This table holds calculated values of the density, formation energy and volume per atom for 9 crystals of three elements, obtained with MACE-MPA-0 in MACE.

| crystal | density (g/cm³) | formation energy (eV/atom) | volume per atom (Å³) |
|---|---|---|---|
| ZnSn3S4 (R-3m) | 5.0 | -0.389 | 22.8 |
| Mg4CuAs3 (P-6m2) | 3.7 | -0.250 | 21.6 |
| SnPbO3 (I4/m) | 7.0 | -1.507 | 17.8 |
| TiTaAl4 (Imma) | 5.9 | -0.337 | 15.9 |
| Ti2GaCu (I4/mmm) | 6.3 | -0.296 | 15.2 |
| LuNbO4 (Cmmm) | 7.0 | -3.206 | 13.1 |
| Nb4CN3 (Cmmm) | 8.0 | -0.851 | 11.1 |
| TiTa5C6 (Cmmm) | 12.9 | -0.716 | 11.0 |
| TaNb2N3 (P-6m2) | 10.4 | -1.091 | 10.9 |

Crystals with a larger volume per atom tend to have a lower density, though the relation is not strict. SnPbO3 and Ti2GaCu go against this tendency: SnPbO3 has the larger volume per atom (17.8 Å³ against 15.2 Å³), yet its density is higher (7.0 g/cm³ against 6.3 g/cm³). Although the atoms of SnPbO3 take up more room than those of Ti2GaCu, SnPbO3 has the higher density. The mean atomic mass explains this: 74.8 u for SnPbO3 against 57.3 u for Ti2GaCu. The density is highest for TiTa5C6, at 12.9 g/cm³, and lowest for Mg4CuAs3, at 3.7 g/cm³. The 3 crystals that contain tantalum have a mean density of 9.7 g/cm³, the others a mean of 6.2 g/cm³. Although Nb4CN3 and TiTa5C6 share almost the same volume per atom (11.1 Å³ and 11.0 Å³), their density is clearly different, 8.0 g/cm³ and 12.9 g/cm³.